The table below lists the maximum shift of a host atom, outward shift of the neighbours and defect formation energy of 15 point defects in crystals that contain barium, all of which I calculated with MACE-MPA-0+D3(BJ) in MACE 0.3.16.

| crystal | crystal structure | defect | max. shift of a host atom (Å) | mean outward shift of neighbours (Å) | defect formation energy (eV) |
|---|---|---|---|---|---|
| Ba2NbGaO6 | P4/mmm | O vacancy (next to 2 Ga), cell of 29 atoms | 0.25 | 0.247 | 3.926 |
| Ba2TiO4 | I4/mmm | Ti vacancy, cell of 34 atoms | 0.43 | 0.248 | 13.618 |
| Ba2TiSnO6 | Fm-3m | Sn-on-Ti antisite, cell of 40 atoms | 0.06 | 0.055 | 4.572 |
| Ba2BiSbCl2O4 | Amm2 | Cl vacancy (4-fold site), cell of 29 atoms | 0.08 | 0.056 | 3.127 |
| Ba3Si6N4O9 | P3 | N vacancy (site 1 of 2), cell of 43 atoms | 0.17 | -0.156 | 4.730 |
| Ba3HfTi2O9 | Pmm2 | O vacancy (site 3 of 6), cell of 29 atoms | 0.29 | 0.285 | 5.361 |
| KBa3Ru2O9 | P6_3/mmc | Ru vacancy, cell of 29 atoms | 0.69 | 0.535 | 7.737 |
| Ba2TaGaO6 | P4/mmm | O vacancy (next to 1 Ga and 1 Ta), cell of 29 atoms | 0.08 | 0.074 | 5.739 |
| Ba2ScTaO6 | P4/mmm | Ba vacancy, cell of 29 atoms | 0.13 | 0.065 | 8.005 |
| BaSrTi2O6 | Pmm2 | O vacancy (site 1 of 4), cell of 29 atoms | 0.23 | 0.147 | 5.259 |
| BaSrHfTiO6 | F-43m | Sr-on-Hf antisite, cell of 40 atoms | 0.63 | 0.188 | 7.388 |
| Ba2TaAlO6 | Fm-3m | Ba vacancy, cell of 39 atoms | 0.11 | 0.030 | 8.041 |
| Ba3Ti2SnO9 | Cmm2 | Ba vacancy (site 2 of 2), cell of 29 atoms | 0.13 | 0.072 | 8.740 |
| BaSe | rock salt | Se vacancy, cell of 31 atoms | 0.08 | 0.079 | 0.077 |
| BaS2 | C2/c | Ba vacancy, cell of 23 atoms | 0.30 | 0.085 | 1.423 |

Of the crystals listed, the Ru vacancy in KBa3Ru2O9 has the largest maximum shift of a host atom, 0.69 Å, and the Sn-on-Ti antisite in Ba2TiSnO6 the smallest, 0.06 Å. I see a general tendency for the outward shift of the neighbours to be larger in crystals whose maximum shift of a host atom is larger. The tendency does not hold for the N vacancy in Ba3Si6N4O9 and the O vacancy in Ba2TaGaO6: with 0.17 Å the maximum shift of a host atom of the N vacancy in Ba3Si6N4O9 is larger than the 0.08 Å of the O vacancy in Ba2TaGaO6, while the outward shift of the neighbours of the N vacancy in Ba3Si6N4O9, -0.156 Å, is smaller than that of the O vacancy in Ba2TaGaO6, 0.074 Å. Each defect is neutral, and its energy is given for exchange of atoms with the pure elements.